**Calculated lattice parameter a, effective electron mass and effective hole mass for crystals of space group P3m1 that contain sulfur**

We start from 11 crystals of space group P3m1 that contain sulfur. For each of them the table gives the lattice parameter a, effective electron mass and effective hole mass, calculated at the vdW-DF-C09 level with SIESTA.

```
crystal     a (Å)  electron mass (mₑ)  hole mass (mₑ)
Cd2SeS     4.2403               0.085             0.3
Mg2SeS     4.1423               0.218             0.8
In4Se3S    4.0046               0.067             0.1
MgZn2SeS2  3.9631               0.163             0.4
CdZnS2     3.9620               0.143             0.5
Al4Te2SeS  3.8875               0.595             0.3
Zn2SeS     3.8808               0.129             0.4
ScGe2SbS5  3.8025               0.718             0.6
ZrHf2Se5S  3.7251               0.509             0.3
Al4Se3S    3.7095               0.774             0.4
W2Se3S     3.2627               0.487             0.8
```

In most cases, the crystal with the larger effective electron mass has the smaller lattice parameter a. Mg2SeS and Zn2SeS go against this. The effective electron mass is larger for Mg2SeS (0.218 mₑ) than for Zn2SeS (0.129 mₑ), whereas the lattice parameter a of Mg2SeS, 4.1423 Å, is larger than that of Zn2SeS, 3.8808 Å. Of the crystals in the table, Cd2SeS has the largest lattice parameter a, 4.2403 Å, and W2Se3S has the smallest, 3.2627 Å.